For 18 crystals of space group P-3m1 that contain molybdenum, we report the formation energy, density of states near the Fermi level and mean nearest-neighbour distance as obtained from calculations with PBEsol, run in VASP. The column with the mean atomic mass is taken from the formula of each crystal rather than from the calculations.

| crystal | formation energy (eV/atom) | mean atomic mass (u) | DOS within 0.2 eV of the Fermi level (states/eV per atom) | mean nearest-neighbour distance (Å) |
|---|---|---|---|---|
| NiMoP2 | −0.6305 | 54 | 0.27 | 2.3114 |
| CrMoN2 | −0.6563 | 44 | 0.65 | 2.0531 |
| RuMo2Si6 | −0.1648 | 51 | 0.53 | 2.4532 |
| TiMoN2 | −1.2003 | 43 | 0.27 | 2.1280 |
| ZrWMo2N4 | −0.7833 | 65 | 0.38 | 2.1696 |
| NbMo2 | −0.0906 | 95 | 0.54 | 2.7355 |
| HfMo2C3 | −0.3206 | 68 | 0.51 | 2.1899 |
| Ti2Mo | −0.0948 | 64 | 1.27 | 2.6650 |
| Ta2Mo | −0.0956 | 153 | 0.91 | 2.7533 |
| MnMoP2 | −0.6533 | 53 | 0.48 | 2.3268 |
| PtMo | 0.0713 | 146 | 1.07 | 2.7189 |
| Sr2TiMoTe6 | −0.7232 | 108 | 0.71 | 2.9049 |
| AlMoN2 | −0.8839 | 38 | 0.28 | 2.0536 |
| Al2Mo4CN | −0.2488 | 58 | 0.79 | 2.2708 |
| HfMo2CN2 | −0.7361 | 68 | 0.50 | 2.1842 |
| Nb2MoN3 | −0.8937 | 54 | 0.53 | 2.1664 |
| TiMo2CN2 | −0.7429 | 47 | 0.49 | 2.1256 |
| CrMo2 | 0.4278 | 81 | 0.96 | 2.5286 |

The mean nearest-neighbour distance ranges from 2.0531 Å for CrMoN2 up to 2.9049 Å for Sr2TiMoTe6. In general, the mean nearest-neighbour distance follows the mean atomic mass: where the mean atomic mass is higher, the mean nearest-neighbour distance is usually larger too. An example that runs the other way is ZrWMo2N4, whose mean atomic mass of 65 u is higher than the 51 u of RuMo2Si6, while its mean nearest-neighbour distance, 2.1696 Å, is smaller than the 2.4532 Å found for RuMo2Si6. The crystals HfMo2CN2 and MnMoP2 likewise depart from the tendency. Although HfMo2CN2 has the higher mean atomic mass of the two, 68 u against 53 u for MnMoP2, it shows the smaller mean nearest-neighbour distance, 2.1842 Å against 2.3268 Å.